We calculated the effective hole mass, minimum direct gap and effective electron mass of 14 crystals that contain sulfur with SCAN. The runs were done in VASP. The table shows the results. Before these calculations, the structures were relaxed with PBE+D3(BJ).

| crystal | structure | hole mass (mₑ) | minimum direct gap (eV) | electron mass (mₑ) |
|---|---|---|---|---|
| Mo4Se3S5 | P3m1 | 0.91 | 1.35 | 0.758 |
| Mo2Se3S | P-6m2 | 1.07 | 0.98 | 0.661 |
| MoS2 | P6_3/mmc | 0.67 | 1.82 | 0.568 |
| VReTeS3 | Pmn2_1 | 1.40 | 0.81 | 0.510 |
| Al2SeS | R3m | 0.53 | 2.81 | 0.506 |
| Pt2SnSe3S3 | Cm | 0.44 | 1.07 | 0.492 |
| Al4Te2SeS | P3m1 | 0.35 | 1.72 | 0.461 |
| MgAl2Se2S2 | R-3m | 1.03 | 2.96 | 0.432 |
| Ga4Te2SeS | Pm | 0.25 | 0.83 | 0.288 |
| Bi3SbS6 | R3m | 0.32 | 0.57 | 0.221 |
| Sb2S3 | R-3m | 0.24 | 0.33 | 0.191 |
| In2SeS | P6_3mc | 0.24 | 0.86 | 0.130 |
| Ga4Te2SeS | P3m1 | 0.22 | 0.45 | 0.114 |
| In4Te2SeS | Pm | 0.16 | 0.52 | 0.094 |

Crystals with a larger effective hole mass mostly have a larger effective electron mass. One exception is VReTeS3. It has a larger effective hole mass than Mo4Se3S5 (1.40 mₑ against 0.91 mₑ), but a smaller effective electron mass (0.510 mₑ against 0.758 mₑ). The effective hole mass ranges from 0.16 mₑ for In4Te2SeS to 1.40 mₑ for VReTeS3. Split the table into the 3 crystals that contain molybdenum and the rest. The mean effective hole mass is 0.88 mₑ for the first group and 0.47 mₑ for the second.